The mean nearest-neighbour distance and bulk modulus of 13 crystals of space group Cmm2 were computed in UPET 0.3.1 at the PET-OMAD-S level and are listed here.

| crystal | mean nearest-neighbour distance (Å) | bulk modulus (GPa) |
|---|---|---|
| Sc3Al3Ga2N8 | 1.9546 | 169.25 |
| Y2Al3In3N8 | 2.0332 | 144.86 |
| Si5Sn2C | 2.2007 | 87.29 |
| Ta2Nb2CN3 | 2.2074 | 297.54 |
| Y2Sc3In3N8 | 2.2568 | 176.83 |
| Sc3Al3Ga2P8 | 2.4044 | 74.86 |
| NbAu3Se2S2 | 2.4273 | 38.35 |
| Zn3CdTe2S2 | 2.4514 | 56.64 |
| Si5Sn2Pb | 2.4801 | 60.94 |
| Sc3Al3Ga2As8 | 2.4919 | 63.03 |
| Zn3CdTe2Se2 | 2.5333 | 51.83 |
| Na2Cd3Se2S2 | 2.6188 | 37.41 |
| Cs3Rb3IBr2Cl3 | 3.4723 | 16.42 |

As the bulk modulus increases, the mean nearest-neighbour distance mostly decreases. Sc3Al3Ga2As8 and NbAu3Se2S2 run against this tendency: Sc3Al3Ga2As8 has the higher bulk modulus (63.03 GPa against 38.35 GPa), yet its mean nearest-neighbour distance is larger, 2.4919 Å against 2.4273 Å. Likewise, the bulk modulus of Ta2Nb2CN3 is higher than that of Sc3Al3Ga2N8, 297.54 GPa against 169.25 GPa, yet the mean nearest-neighbour distance of Ta2Nb2CN3 is larger, 2.2074 Å against 1.9546 Å. In the series Sc3Al3Ga2N8 169.25 GPa, Sc3Al3Ga2P8 74.86 GPa, Sc3Al3Ga2As8 63.03 GPa, one element moves down a group, and the bulk modulus falls at each step. The bulk modulus ranges from 16.42 GPa for Cs3Rb3IBr2Cl3 to 297.54 GPa for Ta2Nb2CN3.